For 9 crystals that contain bromine, the minimum direct gaps given below were obtained from PBEsol calculations carried out in GPAW 26.7.0 with local orbitals. The calculations were performed on structures relaxed beforehand with r2SCAN. The mean atomic mass is included for reference. It is derived from the formula rather than from the calculations.

\begin{tabular}{lrrr}
\hline
crystal & structure & minimum direct gap (eV) & mean atomic mass (u) \\
\hline
RbYBr2Cl2 & R3m & 3.988 & 67.5 \\
CsYBr2Cl2 & R3m & 3.931 & 75.4 \\
Na2ZnBr4 & Pnma & 3.702 & 61.6 \\
KAs4BrO6 & P6/mmm & 3.062 & 42.9 \\
K2GeSnBr6 & Pm & 2.715 & 74.9 \\
TlPbBr3 & Pnma & 2.680 & 130.3 \\
TlPbBr3 & R-3c & 2.302 & 130.3 \\
TlPbBr3 & I4/mcm & 1.843 & 130.3 \\
TlPbBr3 & cubic perovskite & 1.483 & 130.3 \\
\hline
\end{tabular}

Minimum direct gap and mean atomic mass are negatively correlated in this set: crystals whose minimum direct gap is larger mostly have a lower mean atomic mass. The trend does not hold for RbYBr2Cl2 and KAs4BrO6. Although the minimum direct gap of RbYBr2Cl2, 3.988 eV, is larger than that of KAs4BrO6, 3.062 eV, the mean atomic mass of RbYBr2Cl2 (67.5 u) is higher than that of KAs4BrO6 (42.9 u). For the crystals that contain lead, 4 in number, the minimum direct gap averages 2.077 eV. The others average 3.480 eV.

Not all of these crystals are necessarily makeable, and calculations of this kind do not decide the matter. Some exist only on paper.